The table lists density, volume per atom and formation energy for 12 crystals that contain indium. All values were calculated with MACE-MPA-0+D3(BJ) in MACE 0.3.16.

\begin{tabular}{lrrr}
\hline
crystal & density (g/cm³) & volume per atom (Å³) & formation energy (eV/atom) \\
\hline
InAlN2 (Pmn2\_1) & 5.545 & 12.714 & -0.746 \\
In2CdS4 (I-4) & 4.379 & 25.479 & -0.671 \\
Al5InSb6 (P3m1) & 4.553 & 29.796 & -0.069 \\
In3SbAsP (Imm2) & 5.347 & 29.612 & -0.115 \\
Y2AlGa2InN6 (P1) & 5.495 & 13.676 & -0.999 \\
In2HgTe4 (I-4) & 6.410 & 34.813 & -0.249 \\
GaIn4As5 (Imm2) & 5.445 & 27.556 & -0.199 \\
Na2InH4ClO4 (P4/nmm) & 2.713 & 13.479 & -1.527 \\
AlGaIn3P5 (R3m) & 4.196 & 23.588 & -0.273 \\
InAlSb2 (F-43m) & 5.055 & 31.645 & -0.049 \\
In2SeS2 (Imm2) & 4.569 & 27.090 & -0.580 \\
Al5InN6 (R32) & 4.374 & 10.559 & -1.124 \\
\hline
\end{tabular}

Crystals with a larger volume per atom mostly have a higher formation energy as well. The tendency does not hold for In2HgTe4 and Al5InSb6. Here In2HgTe4 has the larger volume per atom, 34.813 Å³ against 29.796 Å³, but a lower formation energy, -0.249 eV/atom against -0.069 eV/atom. The 3 crystals that contain antimony have a mean formation energy of -0.078 eV/atom. The others have a mean of -0.708 eV/atom.